### Maximum zone-centre phonon frequency without LO shift and volume per atom of crystals that contain lead

Listed below are 16 crystals that contain lead together with their maximum zone-centre phonon frequency without LO shift and volume per atom. The values come from PET-MAD-S 1.6 calculations performed in UPET 0.3.1. Of the quantities listed, the mean atomic mass is the one determined by the formula and not by the calculations.

| crystal | mean atomic mass (u) | max. phonon at Γ, no LO shift (cm⁻¹) | volume per atom (Å³) |
|---|---|---|---|
| YTaPb2F12 (C222) | 57.0 | 620.0 | 14.510 |
| Si2GePb3N8 (Pm) | 61.6 | 939.6 | 14.241 |
| Zr2ZnPbS6 (Pmm2) | 64.7 | 418.6 | 27.210 |
| YPb2PS6 (Fm-3m) | 72.7 | 423.5 | 22.489 |
| Na8Al3InPb4 (P-6m2) | 75.5 | 188.5 | 28.181 |
| Ca2Si3Pb3 (P-4m2) | 98.3 | 212.5 | 24.103 |
| SnPbI2F2 (P4mm) | 103.0 | 263.1 | 26.514 |
| Zn5PbTe5Se (P3m1) | 104.3 | 206.4 | 29.928 |
| Zn2Pb2TeSe2S (P3m1) | 107.8 | 275.0 | 30.454 |
| Ta5Ge3PbC3 (P3m1) | 113.8 | 662.4 | 18.010 |
| SiSn2Pb (P-4m2) | 118.2 | 306.8 | 32.552 |
| Zn3Pb2Te4Se (Imm2) | 120.0 | 195.1 | 33.571 |
| MgPb2TeSe2 (P-3m1) | 120.7 | 218.7 | 28.126 |
| ScPb2PTe6 (Fm-3m) | 125.6 | 215.3 | 32.341 |
| Pb5Te2Se2S (Imm2) | 148.1 | 177.5 | 31.269 |
| HgPbTe2 (R-3m) | 165.7 | 105.5 | 31.696 |

There is a general tendency for the volume per atom to decrease as the maximum zone-centre phonon frequency without LO shift increases, with some departures from it. SiSn2Pb and Na8Al3InPb4 run counter to this tendency. SiSn2Pb has the higher maximum zone-centre phonon frequency without LO shift of the two, 306.8 cm⁻¹ against 188.5 cm⁻¹, but a larger volume per atom, 32.552 Å³ against 28.181 Å³. For the 7 entries that contain tellurium, the maximum zone-centre phonon frequency without LO shift averages 199.1 cm⁻¹. The corresponding mean for the other entries is 448.3 cm⁻¹.